**Crystals of space group Pnma that contain arsenic: lattice parameter c and volume per atom**

Calculated quantities: lattice parameter c and volume per atom. Set: 8 crystals of space group Pnma that contain arsenic. Method: SevenNet-l3i5. Program: SevenNet.

| crystal | c (Å) | volume per atom (Å³) |
|---|---|---|
| CuAsS | 5.46 | 19.9 |
| WAsO5 | 6.88 | 16.0 |
| FeAs | 5.98 | 13.5 |
| RuAs | 6.43 | 15.5 |
| CuAsTe | 5.94 | 25.6 |
| CuAsO | 4.91 | 14.9 |
| MoAs | 6.47 | 16.5 |
| MnAs | 6.03 | 14.4 |

The values of volume per atom and lattice parameter c in the table are not related in a clear way. The largest lattice parameter c in the table belongs to WAsO5 (6.88 Å), the smallest to CuAsO (4.91 Å).